Consider the following 9 crystals that contain nitrogen. Their transverse speed of sound, maximum zone-centre phonon frequency without LO shift, density and estimated Vickers hardness were calculated using UPET 0.3.1 at the PET-OMAD-S level, and the results are given in the table.

| crystal | transverse speed of sound (km/s) | max. phonon at Γ, no LO shift (cm⁻¹) | density (g/cm³) | estimated Vickers hardness (GPa) |
|---|---|---|---|---|
| GaIn3As3N (Pm) | 2.27 | 473.24 | 5.84 | 4.54 |
| Al4SbP2N (P-4m2) | 3.27 | 489.74 | 3.35 | 5.40 |
| Ga5InAs4N2 (Pm) | 2.76 | 513.43 | 5.71 | 6.55 |
| Ga3AsN2 (I-4m2) | 2.95 | 552.45 | 5.94 | 7.81 |
| Ga5As2P2N (R3m) | 2.84 | 569.80 | 4.95 | 6.03 |
| Al3GaP2N2 (P3m1) | 3.88 | 690.11 | 3.28 | 7.47 |
| Al3In3P2N4 (P3m1) | 3.02 | 733.86 | 4.69 | 6.45 |
| Al2InN3 (P3m1) | 4.15 | 774.87 | 4.83 | 12.54 |
| Si3Ge3N8 (Cc) | 4.97 | 970.64 | 4.30 | 15.97 |

- At one end of the range of transverse speeds of sound stands Si3Ge3N8, with 4.97 km/s. At the other end is GaIn3As3N, with 2.27 km/s.
- As a general tendency, where the transverse speed of sound is higher, the maximum zone-centre phonon frequency without LO shift is higher too.
- Compare Al4SbP2N with Ga5As2P2N: Al4SbP2N has the higher transverse speed of sound, 3.27 km/s as against 2.84 km/s, and yet its maximum zone-centre phonon frequency without LO shift (489.74 cm⁻¹) is lower than that of Ga5As2P2N (569.80 cm⁻¹).
- Splitting the table, the mean transverse speed of sound is 2.71 km/s for the 4 crystals that contain arsenic and 3.86 km/s for the remaining ones.